This table holds calculated mean nearest-neighbour distance, band gap and ionisation energy of 7 films that contain lithium. Method: PBE, program: GPAW 26.7.0.

| crystal | crystal structure | film | mean nearest-neighbour distance (Å) | band gap (eV) | ionisation energy (eV) |
|---|---|---|---|---|---|
| LiI(10-10) | wurtzite | 15.8 Å | 2.738 | 4.37 | 6.6 |
| LiPS3(110) | C2/m | 5.6 Å | 2.125 | 2.09 | 6.4 |
| LiAg3Cl4(100) | C2/m | 6.4 Å | 2.526 | 2.03 | 5.9 |
| Li3PS4(100) | I-42m | 14.0 Å | 2.185 | 1.99 | 5.8 |
| Li4In2Te3(111) | – | 11 Å, In at the surface | 2.916 | 1.66 | 4.4 |
| LiGaAsI(11-20) | R3m | 6.2 Å | 2.565 | 0.91 | 5.0 |
| Li4CdP2(11-20) | R-3m | 10.9 Å | 2.454 | 0.87 | 4.2 |

The highest ionisation energy belongs to LiI(10-10) (6.6 eV), the lowest to Li4CdP2(11-20) (4.2 eV). Crystals with a higher ionisation energy mostly have a larger band gap as well. Compare LiGaAsI(11-20) and Li4In2Te3(111): the ionisation energy is higher for LiGaAsI(11-20) (5.0 eV, against 4.4 eV), but the band gap is smaller (0.91 eV, against 1.66 eV).